## Calculated ionisation energy, surface energy and band gap of films that contain hafnium

The table below gives the ionisation energy, surface energy and band gap of 7 films that contain hafnium. All values come from LDA calculations carried out in SIESTA 5.4.2.

| crystal | crystal structure | film | ionisation energy (eV) | surface energy (J/m²) | band gap (eV) |
|---|---|---|---|---|---|
| HfTiO4(100) | I-4m2 | 7.8 Å | 7.0 | 1.0 | 3.0 |
| ZrHf3O8(010) | Cmmm | 6.9 Å | 7.7 | 1.1 | 3.7 |
| HfWO4(100) | P4/nmm | 3.5 Å | 3.9 | 1.4 | 0.2 |
| HfSiO4(110) | I4_1/amd | 7.0 Å | 8.0 | 1.8 | 4.3 |
| HfSO(001) | P2_13 | 8.4 Å | 5.2 | 1.9 | 2.0 |
| ZrHfO4(010) | Pc | 5.0 Å | 7.4 | 2.1 | 3.4 |
| HfO2(100) | P4_2/nmc | 5.3 Å | 4.7 | 2.2 | 2.6 |

For the ionisation energy, HfSiO4(110) marks the upper end of the table at 8.0 eV, and HfWO4(100) marks the lower end at 3.9 eV. The table shows a general tendency for the ionisation energy to rise as the band gap rises. HfO2(100) and HfSO(001) depart from the trend. With a band gap of 2.6 eV, HfO2(100) exceeds HfSO(001) (2.0 eV), yet the ionisation energy of HfO2(100), 4.7 eV, is lower than that of HfSO(001), 5.2 eV.